Computed Debye temperature, longitudinal speed of sound and elastic constant C44 for crystals of two elements

We calculated the Debye temperature, longitudinal speed of sound and elastic constant C44 of 14 crystals of two elements with MACE-MPA-0, using MACE 0.3.16, and collect the results here. Only the mean atomic mass is not a calculated result. It is obtained from the chemical formula.

```
crystal     structure  elastic Debye temperature (K)  longitudinal speed of sound (km/s)  C44 (GPa)  mean atomic mass (u)
MgTe         wurtzite                            187                                3.72       10.4                  76.0
TaHg3      Cu3Au type                            190                                3.21       56.3                 195.7
Al3Ag      Cu3Au type                            204                                4.45        5.9                  47.2
InPd5           P-62m                            263                                4.26       38.5                 107.8
Al2Ru    antifluorite                            328                                5.73       44.8                  51.7
PtAs2            Pa-3                            330                                4.77       61.0                 115.0
GaP         rock salt                            431                                5.77       41.4                  50.3
Ni3Pd      Cu3Au type                            438                                5.68      122.3                  70.6
Si3Ge           P-4m2                            461                                6.75       59.3                  39.2
Co7Cu          P4/mmm                            482                                5.93      134.1                  59.5
TiAl        NiAs type                            483                                7.02       85.5                  37.4
HfAl3          I4/mmm                            484                                6.13       94.3                  64.9
CrSi2          P6_422                            758                                8.81      144.7                  36.1
BN           wurtzite                           1726                               15.29      258.0                  12.4
```

The longitudinal speed of sound is highest for BN, with 15.29 km/s, and lowest for TaHg3, with 3.21 km/s. The longitudinal speed of sound and the Debye temperature tend to move in the same direction here, so crystals with a higher longitudinal speed of sound generally have a higher Debye temperature. Compare MgTe and TaHg3. The longitudinal speed of sound is higher for MgTe (3.72 km/s against 3.21 km/s), but the Debye temperature of MgTe is lower (187 K against 190 K), contrary to the trend.